The Fermi velocity, volume per atom, band gap and density of states near the Fermi level of crystals with the half-Heusler structure

We calculated the Fermi velocity, volume per atom, band gap and density of states near the Fermi level of 11 crystals with the half-Heusler structure with r2SCAN in GPAW 26.7.0, and the results are listed below.

<table>
<tr><th>crystal</th><th>mean Fermi velocity (×10⁵ m/s)</th><th>volume per atom (Å³)</th><th>band gap (eV)</th><th>DOS within 0.2 eV of the Fermi level (states/eV per atom)</th></tr>
<tr><td>TiCoSi</td><td>1.6</td><td>14.203</td><td>0.0</td><td>1.79</td></tr>
<tr><td>TiAlMo</td><td>2.2</td><td>18.834</td><td>0.0</td><td>1.44</td></tr>
<tr><td>CoWSi</td><td>2.3</td><td>14.055</td><td>0.0</td><td>1.37</td></tr>
<tr><td>ScTlGe</td><td>4.5</td><td>25.250</td><td>0.0</td><td>0.80</td></tr>
<tr><td>ScInGe</td><td>4.6</td><td>24.332</td><td>0.0</td><td>0.88</td></tr>
<tr><td>ZnHgP</td><td>7.1</td><td>20.682</td><td>0.0</td><td>0.54</td></tr>
<tr><td>AlNiCu</td><td>7.3</td><td>14.044</td><td>0.0</td><td>0.48</td></tr>
<tr><td>CdCuSb</td><td>8.4</td><td>20.927</td><td>0.0</td><td>0.28</td></tr>
<tr><td>ZnPtSi</td><td>10.7</td><td>16.352</td><td>0.0</td><td>0.37</td></tr>
<tr><td>InCuAu</td><td>11.3</td><td>20.053</td><td>0.0</td><td>0.39</td></tr>
<tr><td>InAgAu</td><td>11.4</td><td>22.198</td><td>0.0</td><td>0.38</td></tr>
</table>

For these crystals, the volume per atom and the Fermi velocity appear to vary independently of each other. TiCoSi and AlNiCu are almost twins in volume per atom (14.203 Å³ and 14.044 Å³) but not in Fermi velocity, where they reach 1.6 ×10⁵ m/s and 7.3 ×10⁵ m/s. If we split the table, the 3 crystals that contain silicon come to a mean volume per atom of 14.870 Å³, against 20.790 Å³ for all others.